# On the lattice parameter a and refractive index of crystals of space group Im-3m

For 8 crystals of space group Im-3m, the lattice parameter a and refractive index were calculated with PBEsol, using the unnamed code. The results are collected in the following table. The mean atomic mass was not a result of the calculations. It followed directly from the formula.

| crystal | a (Å) | long-wavelength refractive index | mean atomic mass (u) |
|---|---|---|---|
| Ca4LiB3N6 | 7.038 | 2.129 | 20 |
| La3LuAl4O12 | 7.485 | 2.199 | 45 |
| LaLu3Al4O12 | 7.367 | 2.180 | 48 |
| K4Br3Cl | 7.779 | 1.702 | 54 |
| K4I3Cl | 8.268 | 1.790 | 72 |
| Rb4Br3Cl | 8.063 | 1.713 | 77 |
| Cs4BrCl3 | 8.233 | 1.740 | 90 |
| Cs4Br3Cl | 8.407 | 1.770 | 101 |

The mean atomic mass and the lattice parameter a went largely together: a higher mean atomic mass usually came with a larger lattice parameter a. This did not hold for LaLu3Al4O12 and La3LuAl4O12. The mean atomic mass of LaLu3Al4O12 was higher (48 u against 45 u), while its lattice parameter a was smaller (7.367 Å against 7.485 Å).

The values of the lattice parameter a spanned the range between Ca4LiB3N6, with 7.038 Å, and Cs4Br3Cl, with 8.407 Å. The 5 crystals that contain chlorine had a mean lattice parameter a of 8.150 Å, the others one of 7.297 Å. The lattice parameter a increased step by step along the series K4Br3Cl 7.779 Å, Rb4Br3Cl 8.063 Å, Cs4Br3Cl 8.407 Å, in which one element moved down its group and nothing else changed. Calculations of this kind did not show whether all of these crystals could be made, and some of them existed only on paper.